Calculated values of substitution energy and change in volume per atom are reported here for 17 ruthenium-doped crystals. All calculations used PET-OMat-S as implemented in UPET 0.3.1.

```
crystal    crystal structure                      defect  substitution energy (eV)  change in volume (%)
PbSe               rock salt  Ru-doped, cell of 54 atoms                     2.634                -1.997
Al4CuPt                 I422  Ru-doped, cell of 24 atoms                     0.791                -0.627
GaP              zinc blende  Ru-doped, cell of 54 atoms                     1.924                -0.330
Tc                       fcc  Ru-doped, cell of 27 atoms                     0.015                -0.221
LaNbO4                I4_1/a  Ru-doped, cell of 48 atoms                     7.043                -0.150
ZrTi2CrN4                 Cm  Ru-doped, cell of 32 atoms                     4.378                -0.111
Re2MoSe4                  P1  Ru-doped, cell of 28 atoms                     0.109                 0.126
Zn11Ir2                I-43m  Ru-doped, cell of 26 atoms                     0.507                 0.175
Co3Ni3Pt2               Pmmm  Ru-doped, cell of 32 atoms                     0.621                 0.799
Fe2CoGe                F-43m  Ru-doped, cell of 32 atoms                     1.138                 0.952
AlNi               CsCl type  Ru-doped, cell of 32 atoms                     0.039                 0.965
SrIr2            cubic Laves  Ru-doped, cell of 24 atoms                     0.862                 0.979
Co3PdSi4                  R3  Ru-doped, cell of 32 atoms                    -0.243                 1.229
ZrO2                P4_2/nmc  Ru-doped, cell of 48 atoms                     8.659                 1.308
LiGa2Ni              Heusler  Ru-doped, cell of 32 atoms                     0.168                 1.607
TaCo4Mo                F-43m  Ru-doped, cell of 24 atoms                     0.258                 1.633
CoSi2               fluorite  Ru-doped, cell of 24 atoms                     0.810                 3.675
```

The largest change in volume per atom in the table belongs to Ru-doped CoSi2 (3.675 %), the smallest to Ru-doped PbSe (-1.997 %). Within this set, change in volume per atom does not follow substitution energy in any clear way. The 5 crystals that contain cobalt have a mean change in volume per atom of 1.658 %. For the others the mean is 0.144 %. Conditions: neutral defects, energies relative to the pure elements as the source and sink of atoms.